## Crystals with the half-Heusler structure compared by mean nearest-neighbour distance and minimum optical phonon frequency

This table contains calculated values of mean nearest-neighbour distance and minimum optical phonon frequency for 10 crystals with the half-Heusler structure. All calculations were done in GPAW 26.7.0 using LDA.

| crystal | mean nearest-neighbour distance (Å) | min. optical phonon at Γ (cm⁻¹) |
|---|---|---|
| LiAgTe | 2.7439 | 130 |
| HfPdPb | 2.7297 | 132 |
| LiAgSe | 2.6169 | 133 |
| MgAgSn | 2.7550 | 146 |
| HfPdSn | 2.6950 | 157 |
| HfPdGe | 2.6044 | 176 |
| HfPdSi | 2.5818 | 206 |
| TiRhAs | 2.5064 | 224 |
| NiRuSi | 2.3441 | 229 |
| TiAlAu | 2.5947 | 237 |

Crystals with a higher minimum optical phonon frequency mostly have a smaller mean nearest-neighbour distance. One exception is MgAgSn. Its minimum optical phonon frequency is higher than that of HfPdPb (146 cm⁻¹ against 132 cm⁻¹), but its mean nearest-neighbour distance, 2.7550 Å, is larger than that of HfPdPb, 2.7297 Å.